### Calculated band gaps of crystals that contain oxygen

The band gaps listed here for 11 crystals that contain oxygen are calculated values (HSE06, VASP 6.6.1). Structures were relaxed beforehand with r2SCAN. The mean atomic mass is not a calculated result but follows from the formula.

| crystal | mean atomic mass (u) | band gap (eV) |
|---|---|---|
| BaSr2Ti3O9 (P4/mmm) | 40.01 | 3.23 |
| Sc3Si2N3O4 (I-4m2) | 24.75 | 2.67 |
| RbV2O5 (Pmmn) | 33.42 | 1.24 |
| Sr2TiRuO6 (I4/m) | 42.02 | 0.00 |
| Ag2BiSbO4 (C2) | 76.31 | 2.06 |
| NaNbO3 (cubic perovskite) | 32.78 | 2.88 |
| TaAlPb2O6 (P4/mmm) | 71.83 | 2.50 |
| MgW2O6 (P-31m) | 54.22 | 0.00 |
| LuNb2AlO8 (Cm) | 42.98 | 4.76 |
| RbSn4P3O12 (F-43c) | 42.26 | 4.90 |
| GaCuSiSnO6 (R3) | 37.61 | 1.53 |

Although Sr2TiRuO6 and RbSn4P3O12 almost match in mean atomic mass, at 42.02 u and 42.26 u, their band gaps differ clearly, at 0.00 eV and 4.90 eV. The table shows no clear relation between mean atomic mass and band gap.